# Young's modulus, bulk modulus and lattice parameter a for crystals with the zinc-blende structure

Calculated values of Young's modulus, bulk modulus and lattice parameter a follow for 10 crystals with the zinc-blende structure. Method: PET-OMAD-S+D3(BJ). Program: UPET.

```
crystal  Young's modulus (GPa)  bulk modulus (GPa)   a (Å)
InP                         82                71.0  5.8236
GaSb                        68                53.1  6.0357
BP                         322               165.8  4.4852
CdSe                        38                56.3  6.0189
BAs                        263               140.3  4.7400
BN                         786               371.9  3.5913
AlN                        291               201.3  4.3532
LiBr                        16                23.2  5.7005
InSb                        52                37.1  6.4372
InAs                        66                58.0  6.0290
```

BN has the highest Young's modulus in the table, at 786 GPa, and LiBr the lowest, at 16 GPa. On the whole, the Young's modulus is higher where the bulk modulus is higher. Not every pair follows the tendency. CdSe has a higher bulk modulus than GaSb (56.3 GPa and 53.1 GPa), but its Young's modulus is lower (38 GPa and 68 GPa). Mean Young's modulus: 457 GPa for the 3 crystals that contain boron, 88 GPa for the rest. The Young's modulus decreases step by step in InP 82 GPa, InAs 66 GPa, InSb 52 GPa, a series in which one element descends one group.